Calculated mean nearest-neighbour distance and band gap for crystals that contain tellurium

We calculated the mean nearest-neighbour distance and band gap for 15 crystals that contain tellurium, using HSE06 in the unnamed plane-wave code, and collected the results in the table that follows. The mean atomic mass is just the formula worked out, not something the calculations produce.

```
crystal,mean nearest-neighbour distance (Å),mean atomic mass (u),band gap (eV)
AgTeCN (R3m),1.66,65.4,2.66
Zn2BeTeSe2 (P3m1),2.38,70.9,2.32
Zn3Be3Te4Se2 (P1),2.39,74.3,2.73
MgNi2Te3 (P6_322),2.71,87.4,0.00
CaZnTe2 (P-31m),3.02,90.2,0.00
Al2CuAgTe4 (I-42m),2.63,92.0,1.48
Ga2In2Te5S (Cm),2.60,103.9,0.66
CdAg2SnTe3S (Cc),2.62,107.7,0.61
CuAgHgSiTe4 (I-4),2.62,113.8,0.71
In3Ag3Te5Se (Cm),2.87,115.4,0.00
MgZn2Hg2Te5 (I-4m2),2.74,119.4,1.12
AgInTe2 (C2/m),2.96,119.5,0.00
InTe (I4/mmm),2.86,121.2,0.00
Cu2HgPbTe4 (I-42m),2.67,130.7,0.00
Pb6Te3SeS2 (Pmmm),3.08,147.4,0.61
```

If you sort by mean nearest-neighbour distance, the band gaps tend to drop as you go, so a larger mean nearest-neighbour distance mostly goes with a smaller band gap. The tendency does not hold for every pair. Pb6Te3SeS2 has the larger mean nearest-neighbour distance (3.08 Å against 2.71 Å for MgNi2Te3), yet its band gap of 0.61 eV is larger than that of MgNi2Te3, at 0.00 eV.

Whether all of these crystals can be made is not something this kind of calculation shows, and some of them exist only on paper.